### The densities of states near the Fermi level of crystals of space group C2/m that contain cobalt, calculated

The table gives densities of states near the Fermi level for 6 crystals of space group C2/m that contain cobalt, calculated with PW91 in SIESTA 5.4.2. The structures used here were relaxed in advance at the PBEsol level. Mean atomic mass is taken from the formula rather than calculated.

\begin{tabular}{lrr}
\hline
crystal & mean atomic mass (u) & DOS within 0.2 eV of the Fermi level (states/eV per atom) \\
\hline
Al7Co & 31.0 & 0.459 \\
CoNiB2 & 34.8 & 0.479 \\
CaZrCo4Si4 & 47.9 & 0.542 \\
Al5CoNi2Rh2 & 51.7 & 0.464 \\
FeCo2 & 57.9 & 0.892 \\
CoCuAg2 & 84.6 & 0.892 \\
\hline
\end{tabular}

The mean atomic mass and the density of states near the Fermi level broadly rise together in this table. Not every pair follows the tendency. Al5CoNi2Rh2 has a higher mean atomic mass than CoNiB2 (51.7 u and 34.8 u), but its density of states near the Fermi level is lower (0.464 states/eV per atom and 0.479 states/eV per atom).